**Calculated defect formation energy, maximum gap near the Fermi level and maximum shift of a host atom of point defects in crystals that contain silicon**

The entries in the table are the defect formation energy, maximum gap near the Fermi level and maximum shift of a host atom of 8 point defects in crystals that contain silicon, computed with PBEsol in the unnamed plane-wave code.

```
crystal   crystal structure                                     defect  defect formation energy (eV)  max. gap near the Fermi level (eV)  max. shift of a host atom (Å)
TiSi2O6                C222               Si vacancy, cell of 35 atoms                         13.23                                 2.7                           1.21
SiGe                   R-3m        Si-on-Ge antisite, cell of 64 atoms                          0.02                                 0.3                           0.04
Si3N4                P6_3/m  N vacancy (site 1 of 2), cell of 27 atoms                          5.48                                 1.2                           0.20
Si9Ge                    Cm          Li interstitial, cell of 31 atoms                          0.10                                 0.6                           0.09
ZrSiC2                  R3m          Si interstitial, cell of 65 atoms                          0.68                                 0.8                           0.22
SiGeO4               C222_1        Ge-on-Si antisite, cell of 24 atoms                          3.55                                 4.0                           0.14
SiC4                   R-3m         C-on-Si antisite, cell of 70 atoms                          1.70                                 0.9                           0.20
YScSi2O7               C2/m  O vacancy (site 5 of 5), cell of 43 atoms                          5.84                                 3.0                           0.23
```

The largest maximum shift of a host atom in the table belongs to the Si vacancy in TiSi2O6 (1.21 Å), the smallest to the Si-on-Ge antisite in SiGe (0.04 Å). Crystals with a higher defect formation energy tend to have a larger maximum shift of a host atom as well, although the trend is not without exceptions. An exception is found in the Ge-on-Si antisite in SiGeO4 and the Si interstitial in ZrSiC2, where the crystal with the higher defect formation energy, the Ge-on-Si antisite in SiGeO4 (3.55 eV against 0.68 eV), has the smaller maximum shift of a host atom, 0.14 Å against 0.22 Å. The mean maximum shift of a host atom is 0.53 Å for the 3 crystals that contain oxygen and 0.15 Å for all other crystals in the table. We treat the defects as neutral and give their energies for the exchange of atoms with the pure elements.